## Calculated density of states near the Fermi level, net spin moment per atom and degree of spin polarisation near the Fermi level for crystals of three elements

9 crystals of three elements with their density of states near the Fermi level, net spin moment per atom and degree of spin polarisation near the Fermi level, calculated with revPBE in PySCF 2.15.1. Crystal structures relaxed with PBEsol before these calculations.

```
crystal,structure,DOS within 0.2 eV of the Fermi level (states/eV per atom),net moment per atom (μB),degree of spin polarisation (%)
GdRh3B,Pm-3m,0.7,1.4,1.4
GdPd3B,Pm-3m,0.7,1.4,2.6
Gd2AuSn4,P-4m2,0.4,2.0,2.8
MnMo3P4,P-6m2,0.5,0.1,8.8
GdNi3B,Pm-3m,0.9,1.5,8.9
HfCoSi,half-Heusler,1.3,0.3,28.0
Fe2Co3Ni3,P-4m2,0.7,1.5,56.8
TbZn2Ga,Heusler,1.3,1.6,63.9
SrCoO3,cubic perovskite,0.7,0.5,74.8
```

Gd2AuSn4 tops the table in net spin moment per atom with 2.0 μB, and MnMo3P4 comes last with 0.1 μB. Net spin moment per atom and degree of spin polarisation near the Fermi level show no clear relation in this table. 4 crystals contain gadolinium. Their mean net spin moment per atom is 1.6 μB, that of the others 0.8 μB.